Calculations with r2SCAN in GPAW give the surface energy relative to the bulk and H2, ionisation energy and minimum direct gap of 7 films that contain silicon, collected in the table.

| crystal | crystal structure | film | surface energy against bulk and H2 (J/m²) | ionisation energy (eV) | minimum direct gap (eV) |
|---|---|---|---|---|---|
| SiGe(110) | zinc blende | 3.9 Å, H-capped | 0.23 | 5.1 | 2.43 |
| Si4GeSn(11-20) | P3m1 | 4.0 Å, H-capped | 0.16 | 5.2 | 2.27 |
| SiGe5(100) | I-4m2 | 6.0 Å, H-capped | 0.32 | 4.7 | 1.72 |
| Si2Ge3Sn(100) | Pmn2_1 | 6.1 Å, H-capped | 0.26 | 4.8 | 1.68 |
| SiGe2Sn(110) | I-42d | 8.4 Å, H-capped | 0.35 | 4.7 | 1.41 |
| SiGe2(100) | C2/m | 17.8 Å, H-capped | 0.27 | 4.5 | 1.09 |
| Si3Sn(010) | Fmm2 | 14.5 Å, H-capped | 0.32 | 4.5 | 0.86 |

At the extremes of minimum direct gap lie SiGe(110), with 2.43 eV, and Si3Sn(010), with 0.86 eV. Crystals with a higher ionisation energy tend to have a larger minimum direct gap as well. Si4GeSn(11-20) departs from this trend: its ionisation energy of 5.2 eV exceeds the 5.1 eV of SiGe(110), yet its minimum direct gap of 2.27 eV is smaller than the 2.43 eV of SiGe(110).